We now look at 8 crystals that contain titanium. Their net spin moment per atom and mean nearest-neighbour distance, as given below, come from optB88-vdW calculations carried out in SIESTA 5.4.2.

\begin{tabular}{lrr}
\hline
crystal & net moment per atom (μB) & mean nearest-neighbour distance (Å) \\
\hline
Ti2I2BrCl3 (Pm) & 0.00 & 2.5332 \\
Sr3Ti2RuO9 (P-3m1) & 0.13 & 2.1256 \\
TiMnCo2 (Heusler) & 1.24 & 2.5232 \\
Sr3ZrTiRuO9 (P3m1) & 0.13 & 2.1419 \\
HfTiCr2N4 (P2/m) & 0.51 & 2.1159 \\
Ti2TaNbO8 (Immm) & 0.07 & 2.0039 \\
TiTaNbVO8 (Pmm2) & 0.21 & 1.8845 \\
TiFeCl6 (R3) & 0.50 & 2.3810 \\
\hline
\end{tabular}

Ti2I2BrCl3 has the largest mean nearest-neighbour distance of the table, 2.5332 Å. At the other end is TiTaNbVO8, with 1.8845 Å. If we compare the mean nearest-neighbour distance with the net spin moment per atom, no consistent pattern appears for these crystals.